Maximum shift of a host atom, defect formation energy, outward shift of the neighbours and density of states near the Fermi level across point defects in crystals that contain aluminium

For 9 point defects in crystals that contain aluminium, maximum shift of a host atom, defect formation energy, outward shift of the neighbours and density of states near the Fermi level were calculated with PBEsol, using VASP 6.6.1. The results are tabulated below.

| crystal | crystal structure | defect | max. shift of a host atom (Å) | defect formation energy (eV) | mean outward shift of neighbours (Å) | DOS within 0.4 eV of the Fermi level (states/eV per atom) |
|---|---|---|---|---|---|---|
| Al2CoNi3 | P4mm | Al-on-Ni antisite (site 1 of 3), cell of 24 atoms | 0.138 | -0.306 | 0.055 | 1.0 |
| Al6Ga | C2/m | Ga-on-Al antisite (next to 10 Al and 2 Ga), cell of 35 atoms | 0.019 | 0.040 | 0.009 | 0.4 |
| Al3Pd5 | Pbam | Pd vacancy (next to 5 Al and 7 Pd), cell of 31 atoms | 0.144 | 0.381 | -0.043 | 0.3 |
| Ti2AlCu | P4/mmm | Ti-on-Al antisite, cell of 32 atoms | 0.071 | 1.221 | 0.030 | 1.1 |
| LaAl3Pd2 | P6/mmm | Al vacancy, cell of 35 atoms | 0.047 | 2.138 | -0.026 | 0.5 |
| ScAlAg2 | Heusler | Al vacancy, cell of 31 atoms | 0.020 | 2.414 | -0.005 | 0.4 |
| Al4CoNiRh2 | P4/mmm | Al vacancy, cell of 31 atoms | 0.079 | 2.569 | 0.009 | 0.4 |
| AlTc2 | I4/mmm | Al vacancy, cell of 26 atoms | 0.058 | 3.416 | -0.012 | 0.5 |
| Ti2AlN | P6_3/mmc | Ti vacancy, cell of 31 atoms | 0.076 | 3.875 | 0.066 | 0.4 |

Sorting by maximum shift of a host atom gives no recognisable pattern in outward shift of the neighbours. Maximum shift of a host atom ranges from 0.019 Å for the Ga-on-Al antisite in Al6Ga to 0.144 Å for the Pd vacancy in Al3Pd5.

All defects are neutral. Their energies refer to atoms exchanged with the pure elements.